The minimum direct gaps given here for 20 crystals of four elements were obtained by calculation, with HSE06 as the method and VASP as the code. The structures used here were relaxed beforehand with r2SCAN, a separate method from the one used for the properties. No calculation is needed for the mean atomic mass, since it follows from the formula alone.

```json
[
  {"crystal": "Mg4TiSnO8 (F-43m)", "mean atomic mass (u)": 28.0, "minimum direct gap (eV)": 4.781},
  {"crystal": "ZrTiGe2O8 (Immm)", "mean atomic mass (u)": 34.4, "minimum direct gap (eV)": 3.092},
  {"crystal": "ScInB2S6 (R-3)", "mean atomic mass (u)": 37.4, "minimum direct gap (eV)": 2.591},
  {"crystal": "TaNb2PO10 (Pm)", "mean atomic mass (u)": 39.8, "minimum direct gap (eV)": 2.999},
  {"crystal": "Sc2AlBiO6 (P-6m2)", "mean atomic mass (u)": 42.2, "minimum direct gap (eV)": 3.217},
  {"crystal": "Al2GaInP4 (R3m)", "mean atomic mass (u)": 45.3, "minimum direct gap (eV)": 2.158},
  {"crystal": "LiLaSb2O7 (I-4m2)", "mean atomic mass (u)": 45.6, "minimum direct gap (eV)": 1.708},
  {"crystal": "Rb2NbSbO6 (Fm-3m)", "mean atomic mass (u)": 48.2, "minimum direct gap (eV)": 3.532},
  {"crystal": "Y6ScInN8 (R-3m)", "mean atomic mass (u)": 50.3, "minimum direct gap (eV)": 1.875},
  {"crystal": "CuAgSb2O4 (Pmn2_1)", "mean atomic mass (u)": 59.9, "minimum direct gap (eV)": 1.317},
  {"crystal": "Al2In2SbP3 (Amm2)", "mean atomic mass (u)": 62.3, "minimum direct gap (eV)": 1.278},
  {"crystal": "La2NiHgO6 (R-3)", "mean atomic mass (u)": 63.3, "minimum direct gap (eV)": 2.171},
  {"crystal": "La2LuTaO7 (Cmmm)", "mean atomic mass (u)": 67.8, "minimum direct gap (eV)": 4.441},
  {"crystal": "Zr2SnPb3O9 (Amm2)", "mean atomic mass (u)": 71.1, "minimum direct gap (eV)": 4.037},
  {"crystal": "MgSnPbS3 (P3m1)", "mean atomic mass (u)": 74.4, "minimum direct gap (eV)": 0.977},
  {"crystal": "Sc2GaInSe6 (R3)", "mean atomic mass (u)": 74.8, "minimum direct gap (eV)": 1.677},
  {"crystal": "Al3Ga3Sb5As (P3m1)", "mean atomic mass (u)": 81.2, "minimum direct gap (eV)": 0.683},
  {"crystal": "In2CdGeAs4 (I-42m)", "mean atomic mass (u)": 89.3, "minimum direct gap (eV)": 0.402},
  {"crystal": "BaSrHgP2 (Cmc2_1)", "mean atomic mass (u)": 97.5, "minimum direct gap (eV)": 1.042},
  {"crystal": "GaInTeSe (Ima2)", "mean atomic mass (u)": 97.8, "minimum direct gap (eV)": 0.930}
]
```

For most pairs of crystals in the table, the one whose minimum direct gap is larger has the lower mean atomic mass. The comparison between La2LuTaO7 and Al2GaInP4 departs from this pattern, since La2LuTaO7 has the larger minimum direct gap, 4.441 eV against 2.158 eV, while its mean atomic mass is higher, 67.8 u against 45.3 u. Some of these crystals exist only on paper, and calculations like these cannot show whether all of them can be made.